Density of states near the Fermi level, volume per atom and maximum zone-centre phonon frequency without LO shift across crystals that contain titanium

Calculated density of states near the Fermi level, volume per atom and maximum zone-centre phonon frequency without LO shift for 10 crystals that contain titanium. Method: PBEsol. Code: VASP.

| crystal | structure | DOS within 0.2 eV of the Fermi level (states/eV per atom) | volume per atom (Å³) | max. phonon at Γ, no LO shift (cm⁻¹) |
|---|---|---|---|---|
| Ti2TaW3 | P3m1 | 1.067 | 15.986 | 292.11 |
| Ti3Co | P4/mmm | 1.213 | 14.407 | 272.10 |
| HfTiN | Cmmm | 0.458 | 13.517 | 617.86 |
| TiO | NiAs type | 0.400 | 9.351 | 497.73 |
| TiMo3CN3 | P3m1 | 0.306 | 9.831 | 696.49 |
| TiInP2 | P4/mmm | 0.521 | 17.998 | 312.26 |
| Ti3Au | Pm-3n | 0.940 | 15.967 | 317.55 |
| TiHgPd2 | Heusler | 0.855 | 16.024 | 178.41 |
| TiTaRu2 | P4/mmm | 0.777 | 14.764 | 278.01 |
| TiC2 | P6/mmm | 0.333 | 7.688 | 1149.19 |

Crystals with a higher density of states near the Fermi level mostly have a lower maximum zone-centre phonon frequency without LO shift. Not without exceptions. Not all pairs follow. For Ti2TaW3, density of states near the Fermi level is 1.067 states/eV per atom and maximum zone-centre phonon frequency without LO shift is 292.11 cm⁻¹. For TiHgPd2, density of states near the Fermi level is 0.855 states/eV per atom and maximum zone-centre phonon frequency without LO shift is 178.41 cm⁻¹. So the higher density of states near the Fermi level comes with the higher maximum zone-centre phonon frequency without LO shift here. Another exception: Ti3Au against TiTaRu2. The density of states near the Fermi level of Ti3Au is higher, 0.940 states/eV per atom against 0.777 states/eV per atom. Its maximum zone-centre phonon frequency without LO shift is still higher, 317.55 cm⁻¹ against 278.01 cm⁻¹. Maximum zone-centre phonon frequency without LO shift runs from 178.41 cm⁻¹ for TiHgPd2 up to 1149.19 cm⁻¹ for TiC2.